Calculated values of the minimum direct gap and mean nearest-neighbour distance for 7 crystals that contain lithium are summarized below. The calculations used LAK as implemented in VASP.

```
crystal   structure  minimum direct gap (eV)  mean nearest-neighbour distance (Å)
LiInSe2        R-3m                      1.8                                 2.81
LiInS2         R-3m                      2.7                                 2.67
Li5TaSe5       C2/m                      1.0                                 2.59
LiInO2         R-3m                      3.3                                 2.22
KLiSO          P3m1                      0.8                                 2.08
Li4NF          R-3m                      1.1                                 1.99
Li2HClO        Pnma                      5.6                                 1.63
```

Of all entries, LiInSe2 shows the largest mean nearest-neighbour distance and Li2HClO the smallest, at 2.81 Å and 1.63 Å respectively. For these crystals, knowing the minimum direct gap says little about the mean nearest-neighbour distance. The mean nearest-neighbour distance rises steadily through the series LiInO2 2.22 Å, LiInS2 2.67 Å, LiInSe2 2.81 Å, in which one element moves down its group.